# Electron affinity and minimum direct gap in films with (100) faces

Here are 12 films with (100) faces, each with its electron affinity and minimum direct gap. None of these numbers is measured. They come from PBE calculations that I ran in GPAW. The atomic positions and cells had been relaxed with PBEsol before I ran these calculations.

| crystal | crystal structure | film | electron affinity (eV) | minimum direct gap (eV) |
|---|---|---|---|---|
| Zn2HgTe2Se(100) | Imm2 | 4.3 Å | 3.50 | 1.7 |
| LiCuBr2(100) | Pmn2_1 | 4.0 Å | 2.74 | 2.6 |
| TiGeO4(100) | Pmn2_1 | 4.4 Å | 5.64 | 1.0 |
| Li2GeO3(100) | Cmc2_1 | 14.4 Å | 2.35 | 3.9 |
| Te8Se(100) | C2 | 3.7 Å | 3.93 | 1.3 |
| CaPbH4(100) | Pmn2_1 | 7.2 Å | 3.10 | 1.4 |
| ZrTiO4(100) | I-4m2 | 5.8 Å | 4.15 | 2.8 |
| VBS4(100) | I-4 | 5.1 Å | 5.40 | 0.5 |
| CsScF4(100) | I-4m2 | 16.2 Å | 2.32 | 5.8 |
| LiZnPS4(100) | I-4 | 11.4 Å | 3.40 | 2.8 |
| MgHg2Te2S(100) | Imm2 | 6.7 Å | 4.31 | 0.7 |
| HfO2(100) | – | 9 Å, Hf at the surface | 1.79 | 3.3 |

As a rule of thumb, the minimum direct gap and the electron affinity pull in opposite directions here: where the minimum direct gap is larger, the electron affinity tends to be smaller. ZrTiO4(100) and CaPbH4(100) break the pattern. With 2.8 eV, ZrTiO4(100) has the larger minimum direct gap (against 1.4 eV for CaPbH4(100)), while its electron affinity of 4.15 eV is larger than the 3.10 eV of CaPbH4(100). CsScF4(100) has the largest minimum direct gap here (5.8 eV), while VBS4(100) sits at the other end with 0.5 eV. On average, the minimum direct gap is 1.2 eV for the 3 crystals that contain tellurium and 2.7 eV for the rest.